We calculate the effective hole mass and effective electron mass of 13 crystals of space group P-6m2 that contain nitrogen with LDA, using CP2K, and collect the results in the table below. We take the mean atomic mass from the formula, not from the calculations.

| crystal | hole mass (mₑ) | electron mass (mₑ) | mean atomic mass (u) |
|---|---|---|---|
| GaB3P2N2 | 0.2 | 0.350 | 24.0 |
| AlBPN | 0.2 | 0.188 | 20.7 |
| InBPN | 0.4 | 0.213 | 42.7 |
| GaBPN | 0.2 | 0.204 | 31.4 |
| B4AsN3 | 0.1 | 0.076 | 20.0 |
| B6PN5 | 0.1 | 0.118 | 13.8 |
| B2AsN | 0.1 | 0.087 | 27.6 |
| AlB3N4 | 2.2 | 0.804 | 14.4 |
| Al6PN5 | 1.5 | 0.253 | 21.9 |
| YAlN2 | 0.3 | 0.168 | 36.0 |
| InAlN2 | 0.6 | 0.151 | 42.5 |
| ScAlN2 | 0.4 | 0.513 | 25.0 |
| Ga2B2AsN3 | 0.2 | 0.163 | 34.8 |

In most cases, a larger effective electron mass goes together with a larger effective hole mass. The tendency does not hold for GaB3P2N2 and InAlN2. With 0.350 mₑ against 0.151 mₑ, GaB3P2N2 has the larger effective electron mass, yet its effective hole mass (0.2 mₑ) is smaller than that of InAlN2 (0.6 mₑ). On average, the effective electron mass comes to 0.109 mₑ for the 3 crystals that contain arsenic and to 0.296 mₑ for the rest.